The basal-plane lattice thermal conductivity at 300 K, density and volume per atom of 10 crystals that contain aluminium are listed below. They were computed with VASP, using PBEsol.

| crystal | basal-plane lattice thermal conductivity at 300 K (W/(m K)) | density (g/cm³) | volume per atom (Å³) |
|---|---|---|---|
| MgAl2GeN4 (I-4) | 84 | 3.882 | 11.065 |
| Al2GaInN4 (I-4) | 60 | 5.186 | 11.789 |
| AlN (P4_2/mnm) | 185 | 3.125 | 10.891 |
| Al2Ga2AsP3 (P3m1) | 51 | 3.593 | 20.869 |
| AlBAsN (R3m) | 157 | 4.248 | 12.383 |
| ScAl2GaN4 (P-42m) | 64 | 4.017 | 11.608 |
| Cs2Al2Sb2O7 (P-3m1) | 2 | 4.457 | 19.353 |
| Al2Ga3Sb5 (R3m) | 29 | 5.013 | 28.884 |
| YAl2InN4 (I-4) | 22 | 4.942 | 13.176 |
| Al4As3P (R3m) | 52 | 3.387 | 22.285 |

The table shows an inverse link. A higher basal-plane lattice thermal conductivity at 300 K mostly comes with a smaller volume per atom. The tendency fails for Al4As3P and YAl2InN4. Of the two, Al4As3P has the higher basal-plane lattice thermal conductivity at 300 K, with 52 W/(m K) against 22 W/(m K). But the volume per atom of Al4As3P is larger: 22.285 Å³ against 13.176 Å³. Of all crystals in the table, AlN has the highest basal-plane lattice thermal conductivity at 300 K, at 185 W/(m K). The lowest basal-plane lattice thermal conductivity at 300 K belongs to Cs2Al2Sb2O7, at 2 W/(m K). The basal-plane lattice thermal conductivity at 300 K averages 95 W/(m K) over the 6 crystals that contain nitrogen. Over the rest it averages 34 W/(m K).